### Maximum zone-centre phonon frequency without LO shift and elastic constant C11: values for crystals that contain selenium

Listed here are 13 crystals that contain selenium with their maximum zone-centre phonon frequency without LO shift and elastic constant C11. The values were calculated with r2SCAN, using VASP.

```
crystal     structure  max. phonon at Γ, no LO shift (cm⁻¹)  C11 (GPa)
SiSe2           I-42d                                 448.4      48.35
Mg3Se2S         I-4m2                                 359.2      85.77
ScTlSe2          R-3m                                 265.4      87.36
Ag2Se           Pn-3m                                 265.3      41.24
GaAgSe2         I-42d                                 241.1      77.80
Sn3SeS2         P-3m1                                 224.5      96.75
NiSe        NiAs type                                 211.9     171.98
ZnSe      zinc blende                                 204.0      90.70
CdSe         wurtzite                                 184.9      72.73
MgSe        rock salt                                 183.7     126.05
Cd2TeSe         I-42d                                 179.4      57.27
Cd2TeSe          P3m1                                 173.5      65.09
Rb2Se    antifluorite                                 101.2      25.63
```

In this table the highest maximum zone-centre phonon frequency without LO shift belongs to SiSe2 (448.4 cm⁻¹) and the lowest to Rb2Se (101.2 cm⁻¹). Within this set, knowing the elastic constant C11 of a crystal says little about its maximum zone-centre phonon frequency without LO shift.